Ionisation energy, band gap and electron affinity of films with (110) faces

Here are 6 films with (110) faces, with their ionisation energy, band gap and electron affinity as calculated with PBEsol using VASP.

| crystal | crystal structure | film | ionisation energy (eV) | band gap (eV) | electron affinity (eV) |
|---|---|---|---|---|---|
| HfSiO4(110) | F-43m | 5.8 Å | 5.364 | 0.925 | 4.44 |
| VGaS4(110) | Cmcm | 16.9 Å | 4.441 | 0.619 | 3.82 |
| LiAlH4(110) | P-43m | 14.2 Å | 6.732 | 3.257 | 3.48 |
| BaTe(110) | rock salt | 19.7 Å | 3.964 | 1.166 | 2.80 |
| Na3Li2I5(110) | – | 11 Å, Li at the surface | 5.925 | 3.157 | 2.77 |
| Rb2SiF6(110) | Fm-3m | 8.9 Å | 8.105 | 6.646 | 1.46 |

By and large, the higher the ionisation energy, the larger the band gap. HfSiO4(110) and BaTe(110) go against this tendency. HfSiO4(110) has the higher ionisation energy (5.364 eV against 3.964 eV), yet its band gap is smaller than that of BaTe(110): 0.925 eV compared with 1.166 eV.